This screening covered 20 point defects in crystals that contain cobalt. Their distance to the site's neighbours and density of states near the Fermi level were computed with PBEsol in the unnamed code and are collected in the table.

```
crystal      crystal structure                      defect  mean distance to neighbours (Å)  DOS within 0.4 eV of the Fermi level (states/eV per atom)
TiCo2              cubic Laves  Nb-doped, cell of 24 atoms                            2.762                                                        1.4
Ti2Al3Co                  Pmm2                    16.7% Ga                            2.685                                                        0.8
Co3PdSi4                    R3                    6.25% Ga                            2.625                                                        0.3
TaAlCo2                Heusler  Ir-doped, cell of 32 atoms                            2.616                                                        0.6
Fe4CoNi2Pt              P4/mmm  Ga-doped, cell of 32 atoms                            2.612                                                        0.9
Fe3CoNi4Pd4               Pmm2                    8.33% Mn                            2.583                                                        0.8
ZrTiCoSi2                I-4m2                    11.1% Ta                            2.561                                                        0.9
Co3NiSi4                    R3  Cu-doped, cell of 32 atoms                            2.539                                                        0.4
TiCo3               Cu3Au type  Ta-doped, cell of 32 atoms                            2.522                                                        1.3
TaCo3               Cu3Au type                     12.5% W                            2.509                                                        1.0
FeCo                 CsCl type                    6.25% Sc                            2.508                                                        0.9
Fe8CoNi7                  P2/m                    14.3% Cu                            2.488                                                        0.9
Co                         hcp                    2.78% Ge                            2.486                                                        1.0
Mn2CoNi9                P4/mmm  Fe-doped, cell of 48 atoms                            2.467                                                        1.1
Co3Si                 P6_3/mmc  Ni-doped, cell of 24 atoms                            2.434                                                        1.3
FeCo2Si                Heusler  Mn-doped, cell of 32 atoms                            2.396                                                        1.0
LiCo2                 P6_3/mmc                    4.17% Ni                            2.359                                                        1.0
Co2NiSi6                 P-3m1                    4.17% As                            2.336                                                        0.2
CoSi2                 fluorite  Ni-doped, cell of 24 atoms                            2.328                                                        0.3
MnCoP                     Pnma                       25% B                            2.230                                                        0.7
```

Knowing the distance to the site's neighbours of a crystal in this set tells us little about its density of states near the Fermi level. For the other crystals the mean distance to the site's neighbours is 2.470 Å, whereas the 4 crystals that contain titanium average 2.632 Å.